Overview of the calculated electron affinity, surface energy and ionisation energy of films with (11-20) faces

Calculations with PBE, carried out in CP2K 2026.2, provided the electron affinity, surface energy and ionisation energy of the 14 films with (11-20) faces given in the table.

| crystal | crystal structure | film | electron affinity (eV) | surface energy (J/m²) | ionisation energy (eV) |
|---|---|---|---|---|---|
| Ge2SnTeSe2(11-20) | P3m1 | 6.2 Å | 4.183 | 0.31 | 4.8 |
| KYS2(11-20) | R-3m | 10.1 Å | 2.436 | 0.69 | 4.5 |
| Y2ScAlN4(11-20) | R3m | 4.9 Å | 2.891 | 2.30 | 3.3 |
| AlGaO3(11-20) | R3c | 9.9 Å | 4.978 | 1.59 | 7.1 |
| InAlSb2(11-20) | R3m | 9.1 Å | 3.875 | 0.40 | 4.7 |
| NaCoO2(11-20) | R-3m | 8.8 Å | 3.164 | 1.57 | 3.2 |
| SnPb4Te4Se(11-20) | R3m | 4.6 Å | 3.680 | 0.18 | 4.8 |
| GePb4C3(11-20) | P3m1 | 3.9 Å | 4.148 | 0.58 | 4.8 |
| Al2PN(11-20) | P3m1 | 6.9 Å | 3.920 | 0.39 | 5.5 |
| SrSb2O6(11-20) | P-31m | 10.7 Å | 5.364 | 1.09 | 7.2 |
| Ga5As2P3(11-20) | R3m | 7.9 Å | 4.032 | 0.64 | 5.2 |
| LaCuO2(11-20) | R-3m | 9.6 Å | 1.524 | 0.74 | 3.5 |
| Zn2TeSe(11-20) | P3m1 | 4.2 Å | 3.132 | 0.16 | 5.8 |
| ZnHgSe2(11-20) | R3m | 4.2 Å | 4.048 | 0.13 | 5.7 |

In general, a higher ionisation energy is accompanied by a larger electron affinity. An exception to this trend is Zn2TeSe(11-20): its ionisation energy is higher than that of Ge2SnTeSe2(11-20) (5.8 eV vs 4.8 eV), yet its electron affinity is smaller (3.132 eV vs 4.183 eV).